### Computed effective electron mass and effective hole mass of crystals that contain magnesium

The following values are calculated, not measured: effective electron mass and effective hole mass for 14 crystals that contain magnesium, obtained with PBE in GPAW. The geometries used here come from an earlier relaxation with PBEsol. For clarity, the mean atomic mass is derived from the formula and is not a calculated result.

\begin{tabular}{lrrrr}
\hline
crystal & structure & electron mass (mₑ) & mean atomic mass (u) & hole mass (mₑ) \\
\hline
MgO & wurtzite & 0.348 & 20 & 1.0 \\
BaSr3Mg2P3Cl3 & Cm & 0.316 & 54 & 1.1 \\
MgAs2O6 & P4\_2/mnm & 0.274 & 30 & 1.6 \\
Mg2ZnCdO4 & Pm & 0.246 & 36 & 0.9 \\
MgSe & wurtzite & 0.198 & 52 & 0.5 \\
MgZnCd2S4 & P3m1 & 0.179 & 55 & 0.5 \\
MgZn2CdO4 & Pm & 0.175 & 41 & 0.6 \\
Mg3ZnSe4 & P3m1 & 0.169 & 57 & 0.4 \\
Mg3ZnCd2Se3S3 & P31m & 0.155 & 58 & 0.4 \\
Mg3HgSe4 & Pm & 0.150 & 74 & 0.4 \\
MgZn2Se3 & Imm2 & 0.133 & 65 & 0.3 \\
MgZnCd2O4 & P3m1 & 0.120 & 47 & 0.4 \\
MgZnCd2Te4 & P3m1 & 0.101 & 103 & 0.2 \\
MgCd4O5 & I-4 & 0.088 & 55 & 0.3 \\
\hline
\end{tabular}

The effective hole mass ranges from 0.2 mₑ for MgZnCd2Te4 to 1.6 mₑ for MgAs2O6. There is a general tendency for the effective hole mass to be larger in crystals whose effective electron mass is larger, with some departures. This does not hold for MgO and MgAs2O6. Although the effective electron mass of MgO is larger (0.348 mₑ compared with 0.274 mₑ), its effective hole mass is smaller (1.0 mₑ compared with 1.6 mₑ). For the 8 crystals that contain zinc, the effective hole mass averages 0.5 mₑ. The remaining crystals average 0.8 mₑ.